What follows are 14 films that contain oxygen with their ionisation energy and band gap. Every value comes from our own PBEsol calculations in GPAW 26.7.0.

<table>
<tr><th>crystal</th><th>crystal structure</th><th>film</th><th>ionisation energy (eV)</th><th>band gap (eV)</th></tr>
<tr><td>TeO2(101)</td><td>P4_12_12</td><td>8.1 Å</td><td>6.1</td><td>2.31</td></tr>
<tr><td>MgSiO3(001)</td><td>C2/m</td><td>16.5 Å</td><td>6.1</td><td>2.84</td></tr>
<tr><td>AlAgO2(11-20)</td><td>R-3m</td><td>7.2 Å</td><td>5.1</td><td>1.44</td></tr>
<tr><td>GeTe2O6(010)</td><td>P2_1/c</td><td>6.9 Å</td><td>6.7</td><td>2.60</td></tr>
<tr><td>MgTa2O6(110)</td><td>Pmn2_1</td><td>8.9 Å</td><td>8.3</td><td>2.99</td></tr>
<tr><td>Si2SeO3(0001)</td><td>–</td><td>7 Å, Se at the surface</td><td>6.5</td><td>2.35</td></tr>
<tr><td>TiZnO3(11-20)</td><td>R-3</td><td>5.1 Å</td><td>6.9</td><td>2.81</td></tr>
<tr><td>Al2O3(110)</td><td>C2/m</td><td>11.3 Å</td><td>5.6</td><td>2.76</td></tr>
<tr><td>Na2SO4(010)</td><td>Fddd</td><td>9.8 Å</td><td>6.6</td><td>4.50</td></tr>
<tr><td>Ta2ZnO6(100)</td><td>P4_2/mnm</td><td>9.5 Å</td><td>7.7</td><td>3.17</td></tr>
<tr><td>Hf3V2O10(001)</td><td>–</td><td>8 Å, V at the surface</td><td>4.8</td><td>0.68</td></tr>
<tr><td>SnSiO4(100)</td><td>Pmn2_1</td><td>7.4 Å</td><td>6.5</td><td>0.59</td></tr>
<tr><td>RhAgO2(10-10)</td><td>P6_3/mmc</td><td>7.9 Å</td><td>4.7</td><td>0.15</td></tr>
<tr><td>Ca2SnO4(010)</td><td>Pbam</td><td>9.7 Å</td><td>5.2</td><td>2.72</td></tr>
</table>

On the whole, the band gap goes up as the ionisation energy goes up. Expect some exceptions. Take SnSiO4(100) (ionisation energy 6.5 eV, band gap 0.59 eV) and Ca2SnO4(010) (ionisation energy 5.2 eV, band gap 2.72 eV). The first has the higher ionisation energy, but its band gap is smaller, which goes against the trend. Although Na2SO4(010) and SnSiO4(100) are close in ionisation energy (6.6 eV and 6.5 eV), they are well apart in band gap (4.50 eV and 0.59 eV).